Results for caesium-doped crystals: distance to the site's neighbours and change in volume per atom

The table below lists the distance to the site's neighbours and change in volume per atom of 12 caesium-doped crystals, which I calculated with MACE-MPA-0 in MACE.

| crystal | crystal structure | defect | mean distance to neighbours (Å) | change in volume (%) |
|---|---|---|---|---|
| Ba5Ta4O15 | P-3m1 | Cs-doped, cell of 24 atoms | 2.95 | -0.147 |
| Ba2ZrO4 | I4/mmm | Cs-doped, cell of 35 atoms | 3.08 | 0.438 |
| Rb3CuO2 | P2_1/c | Cs-doped, cell of 24 atoms | 3.05 | 0.918 |
| BaB6 | Pm-3m | Cs-doped, cell of 28 atoms | 3.15 | 1.216 |
| BaScGeH | P-6m2 | Cs-doped, cell of 32 atoms | 2.89 | 1.812 |
| K2MgZnF6 | Fm-3m | Cs-doped, cell of 30 atoms | 2.97 | 2.106 |
| RbNaH2 | P4/mmm | Cs-doped, cell of 32 atoms | 2.88 | 2.106 |
| KCl | rock salt | Cs-doped, cell of 32 atoms | 3.37 | 2.365 |
| KNbSO2 | P4mm | Cs-doped, cell of 30 atoms | 3.16 | 2.728 |
| Ba3Si4 | P4_2/mnm | Cs-doped, cell of 28 atoms | 3.60 | 3.145 |
| BaWO4 | I4_1/a | Cs-doped, cell of 24 atoms | 2.99 | 3.275 |
| CaClF | P4/nmm | Cs-doped, cell of 24 atoms | 2.85 | 10.481 |

Knowing the distance to the site's neighbours of a crystal in this table tells us little about its change in volume per atom.